**Density of states near the Fermi level and maximum atomic spin moment across crystals of two elements**

I ran PBEsol+SOC calculations in VASP for 9 crystals of two elements. The table gives their density of states near the Fermi level and maximum atomic spin moment. The crystal structures had been relaxed beforehand with PBEsol, a different method from the one used here.

```
crystal,DOS within 0.2 eV of the Fermi level (states/eV per atom),max. spin moment of an atom (μB)
CeSi (Pnma),3.4,0.38
Fe2Si (P-3m1),0.6,2.52
MnTe (zinc blende),0.6,4.25
Mn3Ge (Pm-3n),1.5,0.68
AlFe3 (Fm-3m),0.9,2.33
Al3Fe5 (Cmmm),1.0,2.01
CoNi (WC type),1.0,1.66
HfFe2 (cubic Laves),0.9,1.70
AlNi3 (Cu3Au type),0.9,0.24
```

Crystals with a higher density of states near the Fermi level mostly have a smaller maximum atomic spin moment. It is a tendency, not a strict rule. Against this, Al3Fe5 has a higher density of states near the Fermi level than AlNi3 (1.0 states/eV per atom against 0.9 states/eV per atom). Its maximum atomic spin moment, 2.01 μB, is larger than that of AlNi3, 0.24 μB. MnTe comes out with the largest maximum atomic spin moment, 4.25 μB. At the other end is AlNi3, with 0.24 μB.